**Calculated effective hole mass and band gap: crystals that contain sulfur**

Calculated effective hole mass and band gap are given here for 10 crystals that contain sulfur. The method is PBE+D4, and the program is CP2K 2026.2. The structures used here come from an earlier relaxation with PBE. Mean atomic masses come from the chemical formula alone. Band gaps calculated with PBE+D4 are usually smaller than measured ones.

| crystal | structure | hole mass (mₑ) | band gap (eV) | mean atomic mass (u) |
|---|---|---|---|---|
| MgZn4S5 | R3m | 0.46 | 2.08 | 45 |
| Ga4SeS5 | P1 | 0.53 | 1.32 | 52 |
| Au2BiSbS4 | Cc | 0.64 | 1.24 | 107 |
| Ga4Se3S3 | P1 | 0.40 | 1.07 | 61 |
| NaLiS2 | P-6m2 | 1.58 | 1.06 | 24 |
| Ga2Se2S | P1 | 0.37 | 1.02 | 66 |
| MgCd5Se3S3 | P3m1 | 0.32 | 0.81 | 77 |
| NaS | P-62m | 1.07 | 0.75 | 28 |
| Li2CS3 | C2/m | 0.99 | 0.61 | 20 |
| Cd5Te2S3 | I-4m2 | 0.18 | 0.43 | 91 |

Of the crystals in the table, NaLiS2 has the largest effective hole mass, at 1.58 mₑ. The smallest effective hole mass belongs to Cd5Te2S3, at 0.18 mₑ. Crystals with a higher mean atomic mass mostly have a smaller effective hole mass. The rule has exceptions. The tendency fails for Au2BiSbS4 and Ga4Se3S3. The mean atomic mass is 107 u for Au2BiSbS4 and 61 u for Ga4Se3S3. The effective hole mass is 0.64 mₑ for Au2BiSbS4 and 0.40 mₑ for Ga4Se3S3, so that of Au2BiSbS4 is larger. Crystals that contain selenium number 4. Their effective hole mass averages 0.41 mₑ. The rest average 0.82 mₑ.